# Computed values: gap between filled and empty levels and maximum atomic spin moment of point defects in crystals that contain hafnium

The table covers 7 point defects in crystals that contain hafnium. Its columns give the gap between filled and empty levels and maximum atomic spin moment. Every value comes from a calculation with PBE0 in VASP. The structures used here come from an earlier relaxation with r2SCAN.

```
crystal     crystal structure                             defect  gap between filled and empty levels (eV)  max. spin moment of an atom (μB)
ZrHfGe2O8                 I-4                           12.5% Ga                                      0.00                              0.13
HfSiC2                   P3m1          N-doped, cell of 32 atoms                                      0.77                              0.11
Hf3SiO8                  Immm         Sb-doped, cell of 48 atoms                                      1.51                              0.28
HfTiO4                   C2/m                           16.7% Bi                                      1.86                              0.23
ZrHfTiGeO8                I-4  Cu interstitial, cell of 25 atoms                                      2.57                              0.86
Zr2HfTiO8                C222                            12.5% N                                      2.88                              0.54
HfSnO4                   Pmma                            6.25% N                                      3.59                              0.60
```

The gap between filled and empty levels ranges from 0.00 eV for ZrHfGe2O8 with 12.5% Ga to 3.59 eV for HfSnO4 with 6.25% N. Crystals with a larger gap between filled and empty levels mostly have a larger maximum atomic spin moment as well. N-doped HfSiC2 is an exception. Its gap between filled and empty levels is larger than that of ZrHfGe2O8 with 12.5% Ga, 0.77 eV against 0.00 eV. Yet its maximum atomic spin moment is smaller, 0.11 μB against 0.13 μB.